The table below gives the distance to the site's neighbours, substitution energy and density of states near the Fermi level of 10 point defects in crystals that contain molybdenum, calculated with HSE06 in the unnamed plane-wave code.

```
crystal  crystal structure                      defect  mean distance to neighbours (Å)  substitution energy (eV)  DOS within 0.4 eV of the Fermi level (states/eV per atom)
MoP                WC type  Zr-doped, cell of 36 atoms                             2.52                      -0.7                                                        0.3
PtMo3                Pm-3n  Ni-doped, cell of 32 atoms                             2.70                       0.7                                                        0.8
Mo3Sn                Pm-3n  In-doped, cell of 32 atoms                             2.83                       0.4                                                        0.5
GaMo2C            P6_3/mmc   W-doped, cell of 32 atoms                             2.09                       0.4                                                        0.4
Mo2C                 P-31m   N-doped, cell of 27 atoms                             2.08                      -0.4                                                        0.5
MoN               P6_3/mmc  Ta-doped, cell of 32 atoms                             2.13                      -2.1                                                        0.3
Nb3Mo13              Pm-3m  Re-doped, cell of 32 atoms                             2.72                      -0.2                                                        0.4
TaMoN               P4/nmm  Nb-doped, cell of 24 atoms                             2.22                      -0.1                                                        0.2
MoSi2               I4/mmm  Ta-doped, cell of 27 atoms                             2.62                       0.6                                                        0.1
Mo3Ge                Pm-3n   V-doped, cell of 32 atoms                             2.83                      -0.7                                                        0.4
```

In this table, the distance to the site's neighbours and the density of states near the Fermi level show no clear relation to each other. Each defect is neutral, and its energy is computed for atoms exchanged with the pure elements.